**Table of ionisation energy and minimum direct gap for films with (11-20) faces**

In the following table you will find 9 films with (11-20) faces together with their ionisation energy and minimum direct gap. All of these numbers were calculated with r2SCAN+D4 in the unnamed plane-wave code. For the structures themselves I relied on a prior relaxation with PBEsol.

| crystal | crystal structure | film | ionisation energy (eV) | minimum direct gap (eV) |
|---|---|---|---|---|
| ZnHgSeS(11-20) | P3m1 | 8.1 Å | 5.89 | 1.6 |
| GaInSb2(11-20) | R3m | 11.2 Å | 4.71 | 0.8 |
| Al2O3(11-20) | R-3 | 9.6 Å | 7.64 | 4.4 |
| InF3(11-20) | R-3c | 13.5 Å | 10.05 | 3.6 |
| Na3I2Br(11-20) | P-6m2 | 6.5 Å | 6.16 | 4.2 |
| In2AsP(11-20) | R3m | 6.3 Å | 5.25 | 1.1 |
| GaIn3N4(11-20) | R3m | 8.6 Å | 5.35 | 0.7 |
| Zn2Hg3Te4Se(11-20) | R3m | 4.4 Å | 5.41 | 2.0 |
| Al2GaAs3(11-20) | P3m1 | 8.0 Å | 5.51 | 1.7 |

I find the highest ionisation energy for InF3(11-20), 10.05 eV, and the lowest for GaInSb2(11-20), 4.71 eV. On the whole, the minimum direct gap is larger where the ionisation energy is higher, though not in every case.

The tendency does not hold for ZnHgSeS(11-20) and Zn2Hg3Te4Se(11-20). The ionisation energy of ZnHgSeS(11-20) is 5.89 eV and that of Zn2Hg3Te4Se(11-20) is 5.41 eV, but the minimum direct gap of ZnHgSeS(11-20), 1.6 eV, is smaller than the 2.0 eV of Zn2Hg3Te4Se(11-20). If I take the 3 crystals that contain gallium, their ionisation energies average 5.19 eV. For the rest of the table the average is 6.73 eV.